The data cover 6 crystals of space group I4/mmm. Their band gap and effective electron mass were computed in ABINIT at the PBE level. The column with the mean atomic mass comes from the formula alone.

\begin{tabular}{lrrr}
\hline
crystal & mean atomic mass (u) & band gap (eV) & electron mass (mₑ) \\
\hline
Li4AgCl5 & 31.3 & 1.84 & 0.52 \\
CaSc2CO2 & 29.0 & 0.64 & 0.28 \\
Zr3Hf2O10 & 52.7 & 3.38 & 0.92 \\
K3Cd2Cl7 & 49.2 & 2.47 & 0.44 \\
Li4AgBr5 & 53.5 & 1.62 & 0.39 \\
Li2PdH4 & 17.8 & 1.32 & 0.35 \\
\hline
\end{tabular}

The effective electron mass mostly rises with the band gap. Crystals with a larger band gap usually show a larger effective electron mass. Against the trend, the effective electron mass of K3Cd2Cl7 is smaller than that of Li4AgCl5, at 0.44 mₑ against 0.52 mₑ. This holds although the band gap of K3Cd2Cl7 is larger, at 2.47 eV against 1.84 eV. Zr3Hf2O10 has the largest effective electron mass, with 0.92 mₑ. CaSc2CO2 has the smallest, with 0.28 mₑ.